For 12 crystals of three elements, the bulk modulus and density were calculated with PET-OMAD-S using UPET, and the results are given below.

```
crystal                bulk modulus (GPa)  density (g/cm³)
MgAgN (Pnma)                        118.0            6.233
Al8Ru3Os (Immm)                     171.4            7.168
GeSn3Pb3 (Cm)                        35.8            7.011
LaGa2N3 (P-3m1)                     173.9            7.437
LiZnSb (half-Heusler)                51.8            5.167
AuIrGe2 (Pmn2_1)                    149.2           13.471
Sr3SbP (Pmm2)                        27.4            3.474
Ta2AsP (Amm2)                       182.3           11.937
TaW3Si8 (C2/m)                      204.7            9.727
Ta3SiGe5 (C2)                       163.5           11.078
Zr4Si3Ge (P2/m)                     117.9            6.053
PtIrSi2 (Pmn2_1)                    207.3           12.751
```

Most crystals with a higher bulk modulus also show a higher density, although the pattern is not strict. Against this tendency, TaW3Si8 combines a higher bulk modulus than AuIrGe2 (204.7 GPa against 149.2 GPa) with a density that is lower (9.727 g/cm³ against 13.471 g/cm³).

The tendency also fails for LaGa2N3 relative to Ta3SiGe5: despite a higher bulk modulus (173.9 GPa against 163.5 GPa), LaGa2N3 shows a lower density, namely 7.437 g/cm³ against 11.078 g/cm³. Averaged over the 3 crystals that contain tantalum, the bulk modulus is 183.5 GPa, compared with 117.0 GPa for the rest.